### Log entry: formation energy, bulk modulus, transverse speed of sound and Young's modulus of crystals of space group P-6m2

Here are formation energy, bulk modulus, transverse speed of sound and Young's modulus for 16 crystals of space group P-6m2. All values come from PET-OMAD-S calculations run in UPET.

| crystal | formation energy (eV/atom) | bulk modulus (GPa) | transverse speed of sound (km/s) | Young's modulus (GPa) |
|---|---|---|---|---|
| Al6RhIr | -0.4972 | 156.65 | 2.609 | 123.90 |
| TaNb3N4 | -1.3579 | 301.56 | 4.354 | 476.73 |
| CuRu3 | 0.1349 | 257.13 | 3.311 | 329.54 |
| Zr4AlSn | -0.4560 | 105.00 | 2.727 | 131.09 |
| NbAlC2 | 0.1471 | 218.54 | 4.221 | 259.13 |
| HfNbV2N4 | -1.3734 | 292.18 | 4.099 | 396.37 |
| Ag6RhIr | 0.3378 | 147.81 | 2.022 | 135.81 |
| HfNb2Mo3N6 | -0.9284 | 305.74 | 3.849 | 380.75 |
| Mo2AsP | -0.5289 | 200.60 | 3.543 | 266.78 |
| BaAlGe | -0.4850 | 44.71 | 2.676 | 81.61 |
| Os7Re | -0.0298 | 375.87 | 3.156 | 562.94 |
| Mg2AlGaAu4 | -0.4853 | 102.97 | 1.900 | 105.08 |
| Zr4AlInN2 | -1.2318 | 130.96 | 3.457 | 200.12 |
| V4AsPC2 | -0.7168 | 210.46 | 4.626 | 329.44 |
| MgMoN2 | -0.6098 | 222.24 | 3.935 | 252.49 |
| Ti3MoN4 | -1.4979 | 277.37 | 5.569 | 484.91 |

There is a general tendency for a higher bulk modulus to come with a higher Young's modulus. Not every pair follows it. For HfNb2Mo3N6 the bulk modulus is 305.74 GPa and for Ti3MoN4 it is 277.37 GPa, but the Young's modulus of HfNb2Mo3N6 (380.75 GPa) is lower than that of Ti3MoN4 (484.91 GPa). On average, the bulk modulus is 126.47 GPa for the 6 crystals that contain aluminium and 259.10 GPa for the others. The bulk modulus runs from 44.71 GPa for BaAlGe up to 375.87 GPa for Os7Re. Whether all of these crystals can be made is not something these calculations tell us, and some of them exist only on paper.